Calculated net spin moment per atom and volume per atom for 12 crystals that contain manganese are given in the table. The calculations used PBE+U as implemented in VASP. The mean atomic mass requires no calculation beyond the formula itself.

| crystal | structure | net moment per atom (μB) | mean atomic mass (u) | volume per atom (Å³) |
|---|---|---|---|---|
| Li5Mn5Sn2O12 | C2 | 1.00 | 31 | 10.6 |
| LiMn3F7 | C2/c | 0.00 | 28 | 13.4 |
| Ba2MnAlO5 | Imma | 0.44 | 49 | 14.8 |
| Li2MnPtF7 | Imma | 0.43 | 36 | 13.6 |
| V2Mn2InO10 | C2/m | 0.47 | 32 | 12.8 |
| Li2MnF6 | P-3m1 | 0.33 | 20 | 10.8 |
| BaSr2Mn10O17 | R-3m | 1.40 | 38 | 13.0 |
| Sr2MnP2O9 | P2_1/m | 0.21 | 31 | 13.2 |
| Ca4MnO6 | R-3c | 0.00 | 28 | 12.6 |
| MnSnB2O6 | R-3 | 0.00 | 29 | 10.5 |
| LiScMn2O4 | P4/nmm | 0.00 | 28 | 12.2 |
| Na2MnFeF7 | Imma | 0.00 | 26 | 14.0 |

The net spin moment per atom and the mean atomic mass broadly rise together. Crystals with a larger net spin moment per atom mostly also have a higher mean atomic mass. An exception is Li2MnF6: its net spin moment per atom (0.33 μB) is larger than that of MnSnB2O6 (0.00 μB), yet its mean atomic mass (20 u) is lower than that of MnSnB2O6 (29 u). It should be kept in mind that such calculations do not show whether every one of these crystals can be made. Some are known only as hypothetical structures.